Crystals of space group P2/m: effective electron masses

The table below lists the effective electron masses of 6 crystals of space group P2/m, which we calculate with LDA in FLEUR MaX-R8.1. We relax the crystal structures with rev-vdW-DF2 before these calculations. The mean atomic mass is not a calculated result. It follows from the formula.

| crystal | mean atomic mass (u) | electron mass (mₑ) |
|---|---|---|
| SnPbI4 | 138.9 | 0.30 |
| SnPbBr4 | 107.6 | 0.37 |
| HfPtS4 | 83.6 | 0.43 |
| SnPbCl4 | 78.0 | 0.52 |
| CdPbBr4 | 106.5 | 0.64 |
| CdPbCl4 | 76.9 | 0.67 |

At the top of the range for effective electron mass stands CdPbCl4 with 0.67 mₑ. At the bottom stands SnPbI4 with 0.30 mₑ. As a rule, where the mean atomic mass is higher, the effective electron mass is smaller. Compare CdPbBr4 with HfPtS4: CdPbBr4 has the higher mean atomic mass, 106.5 u against 83.6 u, while its effective electron mass of 0.64 mₑ is larger than the 0.43 mₑ of HfPtS4. Compare SnPbCl4 and CdPbCl4: almost equal in mean atomic mass (78.0 u, 76.9 u), they part clearly in effective electron mass (0.52 mₑ, 0.67 mₑ).